### Minimum direct gap, mean nearest-neighbour distance and formation energy of crystals that contain hafnium

The minimum direct gap, mean nearest-neighbour distance and formation energy of 9 crystals that contain hafnium were calculated with PBEsol in VASP 6.6.1 and are listed below.

\begin{tabular}{lrrrr}
\hline
crystal & structure & minimum direct gap (eV) & mean nearest-neighbour distance (Å) & formation energy (eV/atom) \\
\hline
HfW2O6 & C2 & 0.550 & 1.9128 & -2.1705 \\
Hf2SnO6 & C222 & 3.719 & 1.9305 & -2.6399 \\
ZrHf3O8 & Cm & 4.439 & 2.0502 & -3.6158 \\
LiHf2SbO6 & I-42m & 1.789 & 2.1311 & -2.6485 \\
Ca2HfPbO6 & I4/m & 2.284 & 2.1366 & -2.5908 \\
SrHf2ZnO6 & P4/mmm & 0.535 & 2.1938 & -2.7706 \\
KLaHfPbO6 & F-43m & 2.701 & 2.2175 & -2.4215 \\
Sr3ZrHf2O9 & P-3m1 & 3.776 & 2.2205 & -3.4362 \\
Zr3HfSe8 & Amm2 & 0.358 & 2.6647 & -1.0849 \\
\hline
\end{tabular}

No clear link between mean nearest-neighbour distance and minimum direct gap is visible here. SrHf2ZnO6 and KLaHfPbO6: mean nearest-neighbour distance 2.1938 Å and 2.2175 Å, minimum direct gap 0.535 eV and 2.701 eV. Almost equal in the one, clearly apart in the other. Mean nearest-neighbour distance: maximum 2.6647 Å (Zr3HfSe8), minimum 1.9128 Å (HfW2O6).